The table below lists the density, lattice parameter a and formation energy of 8 crystals of space group P3m1 that contain lead, all calculated with WC in SIESTA.

| crystal | density (g/cm³) | a (Å) | formation energy (eV/atom) |
|---|---|---|---|
| Ge2Pb5C3 | 8.7 | 3.72 | 1.124 |
| Pb3TeSeS | 8.1 | 4.37 | -0.538 |
| MgPb2Se2S | 6.9 | 4.13 | -0.866 |
| SiSnPb2 | 6.8 | 4.57 | 0.383 |
| HgPbS2 | 6.7 | 4.21 | -0.389 |
| ZnPb3Se4 | 6.3 | 4.18 | -0.368 |
| Zn5PbTe3Se3 | 5.7 | 4.19 | -0.349 |
| CdPbS2 | 5.5 | 4.16 | -0.511 |

Sorting the crystals by lattice parameter a leaves the density scattered, so within this table the two are not clearly related. Of all the crystals in the table, Ge2Pb5C3 has the highest density, 8.7 g/cm³, and CdPbS2 the lowest, 5.5 g/cm³. A similar lattice parameter a does not guarantee a similar density. For MgPb2Se2S and CdPbS2 the lattice parameter a is 4.13 Å and 4.16 Å, but the density is 6.9 g/cm³ and 5.5 g/cm³.